Table of formation energy, effective electron mass and minimum direct gap, calculated with LAK in VASP 6.6.1, covering 7 crystals that contain nitrogen. Mean atomic masses were taken from the formulae and are not outputs of the runs.

| crystal | structure | formation energy (eV/atom) | electron mass (mₑ) | mean atomic mass (u) | minimum direct gap (eV) |
|---|---|---|---|---|---|
| Al6AsN5 | P31m | −1.24 | 0.31 | 26 | 3.8 |
| In3BN4 | P3m1 | 0.06 | 0.08 | 51 | 0.5 |
| YGaIn4N6 | P3 | −0.52 | 0.16 | 58 | 1.2 |
| Sc2Al2InN5 | R-3m | −1.24 | 0.59 | 33 | 2.9 |
| Ga2InB2N5 | I-4m2 | −0.34 | 0.29 | 35 | 2.2 |
| ScGaIn4N6 | P3 | −0.53 | 0.19 | 55 | 1.4 |
| AlGa2BN4 | Pm | −0.86 | 0.30 | 29 | 3.7 |

The 3 crystals that contain aluminium have a mean formation energy of −1.11 eV/atom, the others one of −0.33 eV/atom. Most crystals with a higher formation energy have a smaller effective electron mass, but the trend is not strict. Against the trend, Ga2InB2N5 has an effective electron mass of 0.29 mₑ, larger than the 0.16 mₑ of YGaIn4N6, even though its formation energy of −0.34 eV/atom is higher than the −0.52 eV/atom of YGaIn4N6.